Crystals that contain palladium: elastic constant C12 and elastic constant C13

Listed below are 9 crystals that contain palladium. For each, the elastic constant C12 and elastic constant C13 were obtained by calculation with SevenNet-0 in SevenNet 0.13.0.

| crystal | structure | C12 (GPa) | C13 (GPa) |
|---|---|---|---|
| FeCo2Pd | P4mm | 21.5 | 64 |
| NiPdPb | P4/nmm | 98.3 | 105 |
| LiY3Zn2Pd2 | R-3m | 63.4 | 48 |
| CoNi2Pd | P-6m2 | 184.2 | 111 |
| FePd | WC type | 82.2 | 98 |
| PdSi2 | I4/mcm | 172.6 | 67 |
| Ba2HgPdO4 | P4/mmm | 42.0 | 27 |
| FeCo3Ni3Pd | P-4m2 | 186.8 | 186 |
| MgPd2Sn2 | P4/nmm | 98.6 | 74 |

The elastic constant C13 and the elastic constant C12 tend to rise together across the table. A counterexample is provided by NiPdPb and PdSi2. The elastic constant C13 is 105 GPa for NiPdPb and 67 GPa for PdSi2, so that of NiPdPb is higher. The elastic constant C12 is 98.3 GPa for NiPdPb and 172.6 GPa for PdSi2, so that of NiPdPb is lower. The highest elastic constant C12 in the table belongs to FeCo3Ni3Pd, with 186.8 GPa, and the lowest to FeCo2Pd, with 21.5 GPa.